Minimum direct gap, mean nearest-neighbour distance and formation energy across crystals that contain sulfur

Listed are 13 crystals that contain sulfur with their minimum direct gap, mean nearest-neighbour distance and formation energy, as calculated with PBEsol in VASP. Unlike the other columns, the mean atomic mass comes from the formula alone.

```
crystal    structure  mean atomic mass (u)  minimum direct gap (eV)  mean nearest-neighbour distance (Å)  formation energy (eV/atom)
Na2Li2SO        R-3m                 17.99                     1.85                               2.3641                      -1.141
CuAg2PS4         I-4                 54.81                     1.20                               2.2089                      -0.235
CaZr2PbS6       Pmm2                 62.21                     0.78                               2.5094                      -1.319
Cd2PbS3           Cc                 88.03                     2.00                               2.5571                      -0.499
Cu3BiS3          R-3                 70.83                     0.68                               2.3860                      -0.224
Pb3Se2S         Immm                135.27                     0.15                               2.9908                      -0.539
CaSO4         P6_222                 22.69                     5.84                               1.6320                      -2.330
Sn2Se3S         R-3m                 84.40                     0.21                               2.6601                      -0.361
Na2S            Pnma                 26.01                     2.15                               2.7676                      -1.038
SrLi4CS        P-6m2                 22.78                     0.92                               2.2572                      -0.153
Mg5SeS4           Cm                 32.87                     2.90                               2.4570                      -1.370
InAgS2         I-42d                 71.70                     0.28                               2.4857                      -0.431
Li3SbS4        I-42m                 33.85                     2.17                               2.3811                      -0.845
```

The minimum direct gap is largest for CaSO4, at 5.84 eV, and smallest for Pb3Se2S, at 0.15 eV. A larger minimum direct gap generally goes with a lower mean atomic mass in this set. Against this tendency, Cd2PbS3 has a larger minimum direct gap than CaZr2PbS6 (2.00 eV against 0.78 eV) and still a higher mean atomic mass (88.03 u against 62.21 u).